## Calculated Poisson's ratio and mean nearest-neighbour distance of crystals that contain antimony

Listed below are the Poisson's ratio and mean nearest-neighbour distance of 10 crystals that contain antimony, as calculated with SevenNet-l3i5 in SevenNet.

| crystal | structure | Poisson's ratio | mean nearest-neighbour distance (Å) |
|---|---|---|---|
| Na3TaSb2O9 | P-3m1 | 0.2420 | 2.142 |
| GaSbO4 | P3_121 | 0.2619 | 1.861 |
| InB4Sb5 | Cm | 0.2633 | 2.331 |
| Al2GaInSbP3 | P1 | 0.2691 | 2.440 |
| AlGa4SbAs2P2 | Cm | 0.2795 | 2.439 |
| Ag3Bi2SbTe6 | P-3m1 | 0.3401 | 3.060 |
| Y4Ni3PtSb4 | P-43m | 0.3436 | 2.771 |
| Fe3Sb | Cu3Au type | 0.3724 | 2.682 |
| Cu8Sb3As | P4mm | 0.4137 | 2.582 |
| GaAg6Sb | Pmm2 | 0.4409 | 2.923 |

As a tendency, Poisson's ratio and mean nearest-neighbour distance rise together. Entries with a higher Poisson's ratio generally show a larger mean nearest-neighbour distance. One exception is Cu8Sb3As: its Poisson's ratio is higher than that of Ag3Bi2SbTe6 (0.4137 against 0.3401), yet its mean nearest-neighbour distance is smaller, at 2.582 Å against 3.060 Å.

As with any set of calculations of this kind, it remains open whether every crystal can be made. Some are known only on paper.